The densities of states near the Fermi level of crystals that contain tungsten as calculated

The table below lists the densities of states near the Fermi level of 13 crystals that contain tungsten, as I calculated them with optB88-vdW in CP2K 2026.2. All calculations start from structures that I relaxed earlier with PBEsol. Unlike the other columns, the mean atomic mass comes from the formula, not from the calculations.

| crystal | mean atomic mass (u) | DOS within 0.2 eV of the Fermi level (states/eV per atom) |
|---|---|---|
| Pt2W (Immm) | 191.3 | 0.550 |
| ReW3 (Pm-3n) | 184.4 | 0.860 |
| HfW2 (cubic Laves) | 182.1 | 0.436 |
| W3Mo2 (Fmmm) | 148.7 | 0.549 |
| AlW3 (R-3m) | 144.6 | 0.658 |
| WMo (Ama2) | 139.9 | 0.505 |
| WAs2 (C2/m) | 111.2 | 0.397 |
| ZrW3Si2Ge2 (Pmm2) | 105.5 | 0.453 |
| TaWCN (Pmm2) | 97.7 | 0.079 |
| ZrWC2 (P-6m2) | 74.8 | 0.626 |
| WO2 (rutile) | 71.9 | 0.250 |
| WSiC2 (R3m) | 59.0 | 0.392 |
| TiWSi4 (F222) | 57.3 | 0.328 |

Crystals with a higher density of states near the Fermi level mostly have a higher mean atomic mass as well. The tendency does not hold for ZrWC2 and HfW2. The density of states near the Fermi level of ZrWC2 is higher (0.626 states/eV per atom against 0.436 states/eV per atom), but its mean atomic mass (74.8 u) is lower than that of HfW2 (182.1 u). The density of states near the Fermi level of ReW3, 0.860 states/eV per atom, is the highest in the table, and that of TaWCN, 0.079 states/eV per atom, is the lowest.